A comparison of band gap, volume per atom and formation energy for crystals of space group Pm

This table gives calculated values of the band gap, volume per atom and formation energy for 17 crystals of space group Pm, with every calculation done in the unnamed plane-wave code at the r2SCAN+rVV10 level.

| crystal | band gap (eV) | volume per atom (Å³) | formation energy (eV/atom) |
|---|---|---|---|
| SiGe4Sn2Pb | 0.00 | 27.14 | 0.1562 |
| Sn4Te2SeS | 0.60 | 29.39 | −0.3742 |
| PtIr3Si3Ge | 0.00 | 14.64 | −0.6660 |
| ZnSnS2 | 0.00 | 25.48 | −0.6002 |
| Sb4Te4SeS | 0.36 | 30.98 | −0.1596 |
| Al4Si4TeS3 | 1.39 | 23.10 | −0.5985 |
| Ni3IrSi4 | 0.00 | 12.51 | −0.5501 |
| Co3Mo3Si2GeSn | 0.00 | 14.42 | −0.0220 |
| Ni3PtGe4 | 0.00 | 13.96 | −0.3310 |
| Al4Si4Te3S | 1.15 | 25.90 | −0.3883 |
| Ni3PdSi4 | 0.00 | 12.56 | −0.4750 |
| Ge3PbSe4 | 0.33 | 25.92 | −0.2570 |
| CrTeO6 | 1.36 | 13.74 | −1.1222 |
| ZrSiGe4Sn2 | 0.00 | 26.87 | 0.1830 |
| PtRu3Si3Ge | 0.00 | 13.96 | −0.5631 |
| ReMo3O12 | 0.00 | 12.14 | −1.9646 |
| Cr3WO12 | 1.47 | 11.66 | −1.7536 |

Crystals with a higher formation energy tend to have a larger volume per atom as well, although this is a general tendency and not a strict rule. Not all crystals fit this pattern, as the case of Ni3PdSi4 and PtIr3Si3Ge shows: the formation energy of Ni3PdSi4 is higher (−0.4750 eV/atom against −0.6660 eV/atom), while its volume per atom is smaller (12.56 Å³ against 14.64 Å³).

If the table is split into the 3 crystals that contain selenium and the others, the mean volume per atom is 28.76 Å³ for the first group and 17.72 Å³ for the second. At 30.98 Å³, the volume per atom of Sb4Te4SeS is the largest in the table, whereas Cr3WO12 has the smallest volume per atom, with 11.66 Å³.

These calculations cannot tell whether every one of these crystals can be produced, and some of them are known only as hypothetical structures.